The table below gives densities of states near the Fermi level for 12 crystals that contain titanium, calculated with PBE using PySCF. Before these calculations, all structures had been relaxed with PBEsol. Unlike the other columns, the mean atomic mass does not come from the calculations but from the formula of each crystal.

```
crystal    structure  mean atomic mass (u)  DOS within 0.2 eV of the Fermi level (states/eV per atom)
TiOs       CsCl type                   119                                                        0.2
Ti2HgSn         Pmmm                   104                                                        0.8
HfTiN2         P-6m2                    64                                                        0.3
TiAlCoNi        P4mm                    48                                                        0.9
Ti2AlCu       P4/mmm                    47                                                        0.9
Ti4WCN4         P3m1                    44                                                        0.6
TiNiSi2       P4/mmm                    41                                                        0.5
Ti4AlGaC2      P-6m2                    39                                                        0.3
TiN        rock salt                    31                                                        0.4
TiC           P6_3mc                    30                                                        0.1
TiH2          I4/mmm                    17                                                        0.4
TiH2        fluorite                    17                                                        0.6
```

On average, the density of states near the Fermi level is 0.7 states/eV per atom for the 3 crystals that contain aluminium, and 0.4 states/eV per atom for the rest. We see no clear connection between the density of states near the Fermi level and the mean atomic mass of these crystals.